Overview of band gap, ionisation energy and mean nearest-neighbour distance in films with (11-20) faces

Each of the 14 films with (11-20) faces in the table was calculated with PBEsol in SIESTA 5.4.2, and the columns give the resulting band gap, ionisation energy and mean nearest-neighbour distance.

| crystal | crystal structure | film | band gap (eV) | ionisation energy (eV) | mean nearest-neighbour distance (Å) |
|---|---|---|---|---|---|
| Al2BiAs(11-20) | R3m | 8.6 Å | 0.673 | 4.561 | 2.5445 |
| BN(11-20) | wurtzite | 3.8 Å | 2.089 | 6.263 | 1.4691 |
| CaIn2P2(11-20) | P6_3/mmc | 4.0 Å | 0.665 | 3.954 | 2.5641 |
| CaAl2Si2(11-20) | – | 8 Å, Ca at the surface | 0.391 | 3.759 | 2.5855 |
| GaCuTe2(11-20) | R-3m | 4.0 Å | 1.145 | 4.867 | 2.5032 |
| GaInBiSb(11-20) | R3m | 9.1 Å | 0.478 | 4.237 | 2.7498 |
| InN(11-20) | wurtzite | 7.2 Å | 0.673 | 5.427 | 2.1188 |
| ZnCdPF(11-20) | P-6m2 | 6.1 Å | 1.017 | 5.300 | 2.2945 |
| In2SbP(11-20) | R3m | 8.9 Å | 0.990 | 4.764 | 2.6248 |
| CaCu2S2(11-20) | P-3m1 | 11.5 Å | 1.490 | 3.878 | 2.3865 |
| CsAsF6(11-20) | R-3 | 11.1 Å | 4.725 | 9.109 | 1.9501 |
| CdHgS2(11-20) | P3m1 | 6.2 Å | 1.901 | 5.802 | 2.4899 |
| Ga2InSbAs2(11-20) | P3m1 | 4.3 Å | 1.442 | 5.039 | 2.5052 |
| InSb(11-20) | wurtzite | 9.4 Å | 1.113 | 4.705 | 2.8211 |

Crystals with a higher ionisation energy mostly have a smaller mean nearest-neighbour distance, though not without exception. Compare In2SbP(11-20) and CaCu2S2(11-20): the ionisation energy is 4.764 eV for In2SbP(11-20) and 3.878 eV for CaCu2S2(11-20), yet the mean nearest-neighbour distance of In2SbP(11-20), 2.6248 Å, is larger than that of CaCu2S2(11-20), 2.3865 Å. Of all entries, InSb(11-20) has the largest mean nearest-neighbour distance, 2.8211 Å, and BN(11-20) the smallest, 1.4691 Å.